Below are calculated values of elastic constant C13, maximum zone-centre phonon frequency without LO shift and shear modulus for 12 crystals of space group P4/mmm. The calculations used PBEsol in the unnamed code.

\begin{tabular}{lrrr}
\hline
crystal & C13 (GPa) & max. phonon at Γ, no LO shift (cm⁻¹) & shear modulus (GPa) \\
\hline
Co2AgW & 244.4 & 269.7 & 61.51 \\
Al4GaIr5 & 195.1 & 428.0 & 95.14 \\
TaAlIr2 & 192.3 & 359.2 & 143.57 \\
GaNi5As & 161.0 & 314.7 & 85.49 \\
Nb5Cr4W & 147.9 & 282.8 & 65.82 \\
Al5RuW2 & 119.1 & 377.2 & 76.51 \\
MgZrAl2O6 & 117.3 & 867.6 & 121.72 \\
Ba2NbAlO6 & 106.3 & 683.6 & 110.42 \\
YInN2 & 99.3 & 463.3 & 107.67 \\
Ba3Hf2SnO9 & 85.2 & 734.4 & 102.50 \\
Ta2Al5Cu & 78.3 & 355.3 & 84.96 \\
InAuSn2 & 66.3 & 128.0 & 7.26 \\
\hline
\end{tabular}

In this table, the maximum zone-centre phonon frequency without LO shift tends to be higher where the shear modulus is higher. TaAlIr2 has a higher shear modulus than Ba3Hf2SnO9, at 143.57 GPa against 102.50 GPa. Yet its maximum zone-centre phonon frequency without LO shift is lower, at 359.2 cm⁻¹ against 734.4 cm⁻¹. The mean maximum zone-centre phonon frequency without LO shift is 761.9 cm⁻¹ for the 3 crystals that contain oxygen. It is 330.9 cm⁻¹ for the remaining ones. Of all entries, MgZrAl2O6 shows the highest maximum zone-centre phonon frequency without LO shift (867.6 cm⁻¹). The lowest maximum zone-centre phonon frequency without LO shift belongs to InAuSn2 (128.0 cm⁻¹).